The following table brings together 17 point defects in crystals that contain zinc, with distance to the site's neighbours and change in volume per atom for each, as calculated with PET-OMAD-S in the program UPET 0.3.1.

| crystal | crystal structure | defect | mean distance to neighbours (Å) | change in volume (%) |
|---|---|---|---|---|
| MgZn3O4 | Amm2 | Bi-doped, cell of 32 atoms | 2.25 | 2.61 |
| SrZn13 | Fm-3c | Mg-doped, cell of 28 atoms | 2.67 | 1.55 |
| Cu2ZnSnS4 | I-42m | Bi-doped, cell of 32 atoms | 2.63 | 1.42 |
| Zn5TeSe4 | R3m | Ga-doped, cell of 30 atoms | 2.47 | 1.02 |
| HgZnTe2 | P-4m2 | 25% Bi | 2.76 | 0.71 |
| ZnCdSn2O6 | R3 | In-doped, cell of 40 atoms | 2.18 | 0.40 |
| CdZnS2 | P3m1 | Al-doped, cell of 36 atoms | 2.31 | 0.38 |
| Zn3P2 | Ia-3 | S-doped, cell of 40 atoms | 2.54 | 0.37 |
| ZnPt6Sn | P4/mmm | Al-doped, cell of 32 atoms | 2.75 | 0.04 |
| Zn6Ni5Au | Pmmm | Co-doped, cell of 24 atoms | 2.55 | −0.18 |
| ZnTe | zinc blende | 12.5% Cl | 2.70 | −0.28 |
| LaZn | CsCl type | Cu-doped, cell of 32 atoms | 3.13 | −0.47 |
| ZnCd2Te3 | Imm2 | Ag-doped, cell of 30 atoms | 2.74 | −0.72 |
| ZnCdSeS | Pmm2 | Al-doped, cell of 32 atoms | 2.36 | −0.84 |
| Zn4Cd2Te3S3 | Cm | P-doped, cell of 36 atoms | 2.33 | −1.94 |
| Zn2CdO3 | P3m1 | Ga-doped, cell of 24 atoms | 1.88 | −2.17 |
| ZnO | zinc blende | 25% H | 1.91 | −2.27 |

Comparing the change in volume per atom with the distance to the site's neighbours reveals no obvious pattern among these crystals. The largest distance to the site's neighbours in the table belongs to Cu-doped LaZn, at 3.13 Å, while Ga-doped Zn2CdO3 sits at the other end with 1.88 Å.